### Crystals that contain gallium: maximum zone-centre phonon frequency without LO shift, effective hole mass and effective electron mass

The following 10 crystals that contain gallium are listed with their maximum zone-centre phonon frequency without LO shift, effective hole mass and effective electron mass, as calculated with PBE+D3(BJ) in the program CP2K 2026.2.

| crystal | structure | max. phonon at Γ, no LO shift (cm⁻¹) | hole mass (mₑ) | electron mass (mₑ) |
|---|---|---|---|---|
| GaAlN2 | P-4m2 | 690.3 | 0.510 | 0.251 |
| GaBSbAs | R3m | 606.7 | 0.144 | 0.295 |
| GaInP2 | R3m | 354.2 | 0.156 | 0.075 |
| GaAlAs2 | R3m | 364.4 | 0.160 | 0.061 |
| GaAlP2 | R3m | 447.3 | 0.266 | 0.321 |
| GaAlN2 | R3m | 712.6 | 0.502 | 0.224 |
| Al2GaAs3 | I-4m2 | 389.5 | 0.184 | 0.094 |
| AlGa2InAs4 | P-4m2 | 370.7 | 0.068 | 0.027 |
| AlGaInP3 | Imm2 | 433.9 | 0.236 | 0.153 |
| Ga2TeSe | P-3m1 | 321.1 | 0.166 | 0.090 |

There is a tendency for a larger effective electron mass to go with a higher maximum zone-centre phonon frequency without LO shift. GaAlP2 and GaAlN2 (R3m) go against this tendency. The effective electron mass of GaAlP2 is larger (0.321 mₑ against 0.224 mₑ), while its maximum zone-centre phonon frequency without LO shift is lower: 447.3 cm⁻¹ against 712.6 cm⁻¹. Of the crystals in the table, GaAlP2 has the largest effective electron mass at 0.321 mₑ, and AlGa2InAs4 has the smallest, at 0.027 mₑ. Replacing one element by the next member of its group sometimes raises and sometimes lowers the effective electron mass, as the series GaAlN2 (R3m) 0.224 mₑ, GaAlP2 0.321 mₑ, GaAlAs2 0.061 mₑ shows.